Each row is one of 14 crystals that contain copper. The columns give the formation energy, mean nearest-neighbour distance and density. These are calculated values, obtained with PBEsol in VASP 6.6.1.

```
crystal,formation energy (eV/atom),mean nearest-neighbour distance (Å),density (g/cm³)
KVCu3S4 (P-43m),-0.5917,2.31,3.7
InCd2CuS4 (I-42m),-0.5576,2.37,4.9
In2CuAgS4 (P-4m2),-0.4648,2.41,4.9
CuSbF4 (Cmmm),-1.7028,2.14,4.9
Al2CoCu (Cmme),-0.4172,2.48,6.0
InCu2 (P-3m1),0.2370,2.58,8.7
CoNi5Cu2 (Pm),0.0280,2.43,9.4
CuAg2Sn (P3m1),0.1633,2.72,9.4
Ni5Cu3Sn4 (P3m1),-0.0963,2.55,9.5
Ga4NiCu4Pt (P4mm),-0.1489,2.53,10.0
CuAg3 (P6_3/mmc),0.0774,2.76,10.4
Al2Ni2Cu3Pt3 (Pm),-0.2242,2.53,12.1
Ta4Co7Cu (C2/m),-0.2016,2.47,13.5
CoCuW6 (Pm-3),0.2142,2.50,17.4
```

Among these crystals, the formation energy of InCu2 is highest, at 0.2370 eV/atom. The formation energy of CuSbF4 is lowest, at -1.7028 eV/atom. The table shows a trend. Where the mean nearest-neighbour distance is larger, the formation energy is mostly higher. Al2Ni2Cu3Pt3 is an exception. Its mean nearest-neighbour distance is larger than that of CoNi5Cu2 (2.53 Å against 2.43 Å). Yet its formation energy is lower: -0.2242 eV/atom against 0.0280 eV/atom. This also happens for Ni5Cu3Sn4 and CoCuW6. Ni5Cu3Sn4 has a larger mean nearest-neighbour distance than CoCuW6 (2.55 Å vs. 2.50 Å). Its formation energy is still lower than that of CoCuW6 (-0.0963 eV/atom vs. 0.2142 eV/atom).